### Crystals that contain zinc: density and volume per atom

The rows hold 13 crystals that contain zinc. Their density and volume per atom are calculated values, obtained with PBEsol in GPAW. The mean atomic masses need no calculation. The formulas fix them.

```
crystal	density (g/cm³)	volume per atom (Å³)	mean atomic mass (u)
Zn2Hg2TeSe3 (Pm)	6.914	26.9	112.1
Zn2HgTe2Se (P3m1)	6.578	28.0	110.9
HfZnGa (P-62m)	10.466	16.6	104.5
ZrZnCuAgSe4 (I-4)	5.593	23.9	80.5
Sr5Zn4Al (P4/mmm)	4.248	28.4	72.7
SrZnCuGe2 (I-4m2)	6.391	18.8	72.4
Zn2Ga5Ge (P3m1)	5.767	19.9	69.0
ZrZnNi4 (F-43m)	8.701	12.4	65.2
ZrZnAgC2 (I-4m2)	5.208	18.4	57.7
Zn2C (antifluorite)	7.028	11.2	47.6
Zn3GeO4 (Cm)	5.476	12.6	41.6
Mg3ZnSeS3 (Pmm2)	2.895	22.5	39.2
MgZn3O4 (Pm-3m)	6.131	9.6	35.6
```

Sort the rows by mean atomic mass, and the volume per atom mostly rises along with it. HfZnGa breaks the tendency. With 104.5 u, its mean atomic mass is higher than the 39.2 u of Mg3ZnSeS3. Its volume per atom of 16.6 Å³ is smaller than the 22.5 Å³ of Mg3ZnSeS3. Zn2Hg2TeSe3 and Sr5Zn4Al are another exception. Zn2Hg2TeSe3 has the higher mean atomic mass, 112.1 u against 72.7 u. Yet its volume per atom is smaller, 26.9 Å³ against 28.4 Å³.